**Results for crystals of three elements: birefringence and density**

Below are the birefringence and density of 13 crystals of three elements. They were calculated with the unnamed code, using PBE+D3(BJ).

| crystal | birefringence, extraordinary less ordinary index | density (g/cm³) |
|---|---|---|
| AlCuO2 (R-3m) | −0.342 | 5.09 |
| Al2SeS (P-6m2) | −0.336 | 2.98 |
| Al2SeS (P-3m1) | −0.333 | 2.98 |
| Sc2Br3F3 (R3) | −0.301 | 3.47 |
| AgBiO2 (R-3m) | −0.279 | 7.84 |
| KNbO3 (P4mm) | −0.261 | 4.58 |
| Sc2I3Br3 (R3) | −0.261 | 4.38 |
| CdH2O2 (P-3m1) | −0.207 | 4.86 |
| Sc2Br3Cl3 (R3) | −0.198 | 3.24 |
| BaSnF4 (P4/nmm) | −0.108 | 5.23 |
| LiHO (P4/nmm) | −0.041 | 1.58 |
| Sc2H3Br3 (R32) | −0.016 | 4.34 |
| BiAsF10 (P4/m) | 0.085 | 4.22 |

BiAsF10 had the highest birefringence in the table (0.085), and AlCuO2 had the lowest birefringence (-0.342). In these results, density and birefringence did not appear to be related in any clear way. Although Sc2I3Br3 and Sc2H3Br3 were nearly matched in density (4.38 g/cm³ against 4.34 g/cm³), the birefringence came out at -0.261 for Sc2I3Br3 and -0.016 for Sc2H3Br3.